**Hafnium-doped crystals: calculated change in volume per atom, distance to the site's neighbours, substitution energy and density of states near the Fermi level**

The table below lists the change in volume per atom, distance to the site's neighbours, substitution energy and density of states near the Fermi level of 10 hafnium-doped crystals, all calculated with PBE in VASP.

| crystal | crystal structure | defect | change in volume (%) | mean distance to neighbours (Å) | substitution energy (eV) | DOS within 0.4 eV of the Fermi level (states/eV per atom) |
|---|---|---|---|---|---|---|
| CaPt2 | cubic Laves | Hf-doped, cell of 24 atoms | −1.101 | 3.1772 | 0.997 | 0.63 |
| TiCo6W | P4/mmm | Hf-doped, cell of 32 atoms | 1.276 | 2.5953 | 0.229 | 1.08 |
| Ta2NbSi6 | C222 | Hf-doped, cell of 36 atoms | 0.738 | 2.7412 | 0.189 | 0.31 |
| TiS | WC type | Hf-doped, cell of 36 atoms | 1.004 | 2.5311 | 0.053 | 0.34 |
| TiCuSb | P6_3/mmc | Hf-doped, cell of 36 atoms | 0.845 | 3.0026 | 0.026 | 0.95 |
| ZrTi2N3 | P-3m1 | Hf-doped, cell of 24 atoms | −0.263 | 2.2251 | −0.111 | 0.39 |
| TaNbP2 | P-6m2 | Hf-doped, cell of 36 atoms | 0.773 | 2.5878 | −0.183 | 0.30 |
| Sr2TiTaO6 | P4/mmm | Hf-doped, cell of 40 atoms | 1.705 | 2.0595 | −0.538 | 0.21 |
| TaCuS2 | P6_3mc | Hf-doped, cell of 32 atoms | 1.083 | 2.5403 | −1.171 | 0.10 |
| Ta2WMoN4 | P-6m2 | Hf-doped, cell of 32 atoms | 0.828 | 2.2095 | −2.911 | 0.31 |

The density of states near the Fermi level ranges from 0.10 states/eV per atom for Hf-doped TaCuS2 up to 1.08 states/eV per atom for Hf-doped TiCo6W. As a rule, though not without exceptions, a higher density of states near the Fermi level goes together with a higher substitution energy in this table. A case that runs against it is Hf-doped ZrTi2N3, whose density of states near the Fermi level of 0.39 states/eV per atom exceeds the 0.31 states/eV per atom of Hf-doped Ta2NbSi6, while its substitution energy of −0.111 eV is lower than the value for Hf-doped Ta2NbSi6, 0.189 eV. The same kind of reversal occurs for Hf-doped Ta2WMoN4 relative to Hf-doped Sr2TiTaO6. Here Hf-doped Ta2WMoN4 is the crystal with the higher density of states near the Fermi level, 0.31 states/eV per atom as opposed to 0.21 states/eV per atom, while its substitution energy turns out to be lower than that of Hf-doped Sr2TiTaO6 (−2.911 eV against −0.538 eV). Taking the 5 crystals that contain tantalum as one group, we find a mean density of states near the Fermi level of 0.25 states/eV per atom, and for all other crystals 0.68 states/eV per atom. The defect energies are for neutral defects, with atoms exchanged with the pure elements.